## Films that contain gallium, calculated ionisation energy and electron affinity

The table lists the ionisation energy and electron affinity of 7 films that contain gallium, calculated with PBE in CP2K 2026.2. Structural relaxation preceded these calculations and was performed with PBEsol.

\begin{tabular}{lrrrr}
\hline
crystal & crystal structure & film & ionisation energy (eV) & electron affinity (eV) \\
\hline
Al4GaSbAs4(11-20) & R3m & 4.1 Å & 5.315 & 3.59 \\
AlGaInAs3(010) & Imm2 & 4.1 Å & 5.076 & 3.67 \\
Al3Ga2Sb2As3(11-20) & R3m & 4.2 Å & 5.243 & 3.72 \\
Ga2O3(0001) & R-3c & 6.7 Å & 7.293 & 4.17 \\
AlGaInN3(010) & Cm & 6.5 Å & 5.491 & 4.21 \\
Al2GaInP4(11-20) & R3m & 7.9 Å & 5.679 & 4.28 \\
InGaZnO4(11-20) & R3m & 8.3 Å & 6.104 & 4.69 \\
\hline
\end{tabular}

The ionisation energy is highest for Ga2O3(0001), at 7.293 eV, and lowest for AlGaInAs3(010), at 5.076 eV. A higher ionisation energy tends to accompany a larger electron affinity, though not in every case. Although Ga2O3(0001) has a higher ionisation energy than Al2GaInP4(11-20) (7.293 eV and 5.679 eV), its electron affinity of 4.17 eV is smaller than the 4.28 eV of Al2GaInP4(11-20). Averaged over the 3 crystals that contain arsenic, the ionisation energy is 5.211 eV. Over the other crystals it is 6.142 eV.